For 16 crystals of space group C2, the table gives the bulk modulus and Young's modulus as MACE-MPA-0 calculations in MACE 0.3.16 yield them.

<table>
<tr><th>crystal</th><th>bulk modulus (GPa)</th><th>Young's modulus (GPa)</th></tr>
<tr><td>Ti7CrCN3</td><td>161.70</td><td>233</td></tr>
<tr><td>Na2AlGaSi4O12</td><td>117.53</td><td>177</td></tr>
<tr><td>Zn2Cu4GeSnSe8</td><td>55.60</td><td>59</td></tr>
<tr><td>Al2GaIn3Sb4As2</td><td>50.20</td><td>43</td></tr>
<tr><td>Si3SeO8</td><td>24.18</td><td>67</td></tr>
<tr><td>Na3Al2AgB2S8</td><td>51.90</td><td>55</td></tr>
<tr><td>AlGaInSb2As</td><td>48.99</td><td>61</td></tr>
<tr><td>Ga6AsP5</td><td>79.66</td><td>108</td></tr>
<tr><td>ZrHfTi4N6</td><td>251.03</td><td>336</td></tr>
<tr><td>HfSiGe2O8</td><td>18.04</td><td>43</td></tr>
<tr><td>Ge2SnO6</td><td>25.98</td><td>41</td></tr>
<tr><td>Si3Ge5Sn2</td><td>61.40</td><td>75</td></tr>
<tr><td>Li2Ga2TeS3</td><td>35.91</td><td>48</td></tr>
<tr><td>MgCdSi2As2P2</td><td>74.20</td><td>71</td></tr>
<tr><td>Sn3CO8</td><td>98.45</td><td>110</td></tr>
<tr><td>ZrTaSi2Ge2</td><td>170.68</td><td>265</td></tr>
</table>

The table shows a tendency for the Young's modulus to increase along with the bulk modulus. One exception involves Al2GaIn3Sb4As2 and Si3SeO8. Although Al2GaIn3Sb4As2 has the higher bulk modulus, with 50.20 GPa against 24.18 GPa, its Young's modulus of 43 GPa is lower than that of Si3SeO8, 67 GPa. Of all entries, ZrHfTi4N6 shows the highest Young's modulus (336 GPa), while Ge2SnO6 shows the lowest (41 GPa).